**Point defects in crystals that contain indium and their outward shift of the neighbours, defect formation energy and maximum shift of a host atom**

What we had here were 10 point defects in crystals that contain indium, and for each of them we calculated the outward shift of the neighbours, defect formation energy and maximum shift of a host atom with PET-OMat-S, using UPET.

| crystal | crystal structure | defect | mean outward shift of neighbours (Å) | defect formation energy (eV) | max. shift of a host atom (Å) |
|---|---|---|---|---|---|
| SrIn2P2 | P6_3/mmc | P vacancy, cell of 29 atoms | -0.25 | 2.073 | 0.3 |
| AlGaInAs3 | P3m1 | As vacancy (next to 3 Al and 1 In), cell of 23 atoms | -0.13 | 3.121 | 0.9 |
| InAlSb2 | P-4m2 | Sb vacancy, +1% biaxial strain in the (001) plane, cell of 31 atoms | -0.10 | 2.384 | 0.7 |
| AlIn4As5 | R3m | As-on-In antisite (site 3 of 4), cell of 30 atoms | -0.04 | 1.382 | 0.0 |
| GaInAs2 | R3m | Ga-on-As antisite (next to 1 Ga and 3 In), cell of 28 atoms | -0.01 | 1.735 | 0.1 |
| Hf3InN4 | Pm-3m | Hf-on-In antisite, cell of 32 atoms | 0.00 | -4.942 | 0.1 |
| AlInSbP | Pmm2 | P-on-Al antisite, cell of 32 atoms | 0.03 | 1.838 | 0.3 |
| Mg2AlIn | P2/m | Al vacancy, cell of 31 atoms | 0.05 | 0.452 | 0.2 |
| GaInSb2 | P-4m2 | Sb-on-In antisite, cell of 32 atoms | 0.10 | 1.204 | 0.1 |
| AlIn5N6 | P3m1 | In vacancy (site 2 of 5), cell of 35 atoms | 0.18 | 5.914 | 0.2 |

As a tendency rather than a strict rule, the crystals with the larger maximum shifts of a host atom also had the higher defect formation energies. Take the Al vacancy in Mg2AlIn and the Ga-on-As antisite in GaInAs2. The Al vacancy in Mg2AlIn had a larger maximum shift of a host atom (0.2 Å vs. 0.1 Å) but a lower defect formation energy (0.452 eV vs. 1.735 eV), which went against the trend. We saw the same thing again with the P vacancy in SrIn2P2 and the In vacancy in AlIn5N6. Of the two, the P vacancy in SrIn2P2 had the larger maximum shift of a host atom (0.3 Å versus 0.2 Å), and still it had the lower defect formation energy, 2.073 eV versus 5.914 eV. Looking down the maximum shift of a host atom column, the As vacancy in AlGaInAs3 came out on top with 0.9 Å, while the As-on-In antisite in AlIn4As5 was at the other end with 0.0 Å.

Each defect was neutral, and its energy counted atoms as exchanged with the pure elements.